Using MACE and MACE-MPA-0, the volume per atom and density were calculated for 8 crystals that contain indium, as listed in the table below. The mean atomic mass needs no calculation, since the formula alone fixes it.

| crystal | volume per atom (Å³) | mean atomic mass (u) | density (g/cm³) |
|---|---|---|---|
| InCu5 (P-62m) | 13.6 | 72 | 8.79 |
| Ba2In2O5 (Pmm2) | 17.5 | 65 | 6.15 |
| NaInCu2O4 (Amm2) | 12.1 | 41 | 5.63 |
| GaIn2As3 (Imm2) | 27.7 | 87 | 5.23 |
| In4SbAs2P (Amm2) | 30.4 | 95 | 5.20 |
| AlIn3As4 (Cm) | 28.0 | 84 | 4.97 |
| InI3O9 (P6_3) | 16.9 | 49 | 4.82 |
| Al5InAs3P3 (Cm) | 22.8 | 47 | 3.44 |

- Of all the crystals listed, In4SbAs2P comes out with the largest volume per atom (30.4 Å³), while NaInCu2O4 has the smallest (12.1 Å³).
- A higher mean atomic mass tends to come with a larger volume per atom in this table.
- InCu5 does not fit this tendency. Its mean atomic mass is higher than that of Al5InAs3P3 (72 u against 47 u), yet its volume per atom is smaller (13.6 Å³ against 22.8 Å³).